Maximum shift of a host atom and defect formation energy of point defects in crystals that contain aluminium

In the table that follows, each of 14 point defects in crystals that contain aluminium is listed with its maximum shift of a host atom and defect formation energy, as calculated in UPET 0.3.1 with PET-MAD-S 1.6.

| crystal | crystal structure | defect | max. shift of a host atom (Å) | defect formation energy (eV) |
|---|---|---|---|---|
| Al2GaAs2P | P3m1 | Al-on-P antisite, cell of 24 atoms | 0.14 | 4.511 |
| MgAl2 | P-3m1 | Mg interstitial, cell of 25 atoms | 0.55 | 3.295 |
| Nb2AlC | P6_3/mmc | Nb interstitial, cell of 33 atoms | 1.78 | 2.720 |
| Al3Pt2 | P-3m1 | Al vacancy (6-fold site), cell of 29 atoms | 0.04 | 2.378 |
| AlInSbN | P3m1 | Sb-on-Al antisite, cell of 36 atoms | 0.26 | 2.319 |
| TiAl2 | I4_1/amd | Ti-on-Al antisite (next to 8 Al and 4 Ti), cell of 24 atoms | 0.07 | 1.934 |
| BaAlGe | P-6m2 | Al vacancy, cell of 23 atoms | 0.15 | 0.886 |
| Al6Cu2Ru | P-3m1 | Al-on-Cu antisite, cell of 36 atoms | 0.14 | 0.808 |
| Al | P6_3/mmc | Al vacancy (site 1 of 2), cell of 35 atoms | 0.05 | 0.631 |
| AlGaInAs3 | P3m1 | In-on-Ga antisite, cell of 24 atoms | 0.15 | 0.149 |
| AlInSbAs | R3m | In-on-Al antisite, cell of 28 atoms | 0.16 | 0.059 |
| Al5Ga | C2/m | Al-on-Ga antisite, cell of 36 atoms | 0.04 | −0.206 |
| AlGa2P3 | P3m1 | Al-on-Ga antisite (site 1 of 2), cell of 54 atoms | 0.00 | −0.423 |
| Al3CuPt | P3m1 | Pt interstitial, cell of 31 atoms | 2.89 | −1.514 |

If we compare the defect formation energy with the maximum shift of a host atom, no clear pattern emerges from these crystals. The defect formation energy is highest for the Al-on-P antisite in Al2GaAs2P, at 4.511 eV, and lowest for the Pt interstitial in Al3CuPt, at −1.514 eV. The defects are neutral, and their energies refer to atoms exchanged with the pure elements.